**Change in volume per atom, distance to the site's neighbours, substitution energy and gap between filled and empty levels computed for iron-doped crystals**

We calculated the change in volume per atom, distance to the site's neighbours, substitution energy and gap between filled and empty levels of 8 iron-doped crystals with r2SCAN+rVV10, using the unnamed code, and the results are collected in the following table.

```
crystal,crystal structure,defect,change in volume (%),mean distance to neighbours (Å),substitution energy (eV),gap between filled and empty levels (eV)
CuSiO3,Pmma,"Fe-doped, cell of 40 atoms",1.24,1.9498,-0.77,0.02
Co3IrSi4,R3,"Fe-doped, cell of 32 atoms",-1.58,2.5217,0.59,0.00
InP,zinc blende,"Fe-doped, cell of 32 atoms",-1.63,2.3578,1.35,0.56
GaN,wurtzite,"Fe-doped, cell of 48 atoms",0.16,1.9627,1.67,1.94
WSe2,P6_3/mmc,"Fe-doped, cell of 24 atoms",-0.07,2.4750,2.32,0.00
Ge,P6_3/mmc,"Fe-doped, cell of 48 atoms",-0.73,2.2919,2.33,0.50
SiC,zinc blende,"Fe-doped, cell of 54 atoms",0.10,1.8949,3.79,0.66
InSe,R3m,"Fe-doped, cell of 28 atoms",-4.33,2.8243,4.16,0.00
```

The change in volume per atom ranges from -4.33 % for Fe-doped InSe to 1.24 % for Fe-doped CuSiO3. The distance to the site's neighbours tends to be smaller where the change in volume per atom is larger, although the trend is not strict. Not all crystals follow this pattern. The change in volume per atom is larger for Fe-doped CuSiO3 (1.24 %) than for Fe-doped SiC (0.10 %), whereas the distance to the site's neighbours of Fe-doped CuSiO3 (1.9498 Å) is larger than that of Fe-doped SiC (1.8949 Å).

The defects considered are in the neutral charge state. Their energies are given for atoms exchanged with the pure elements.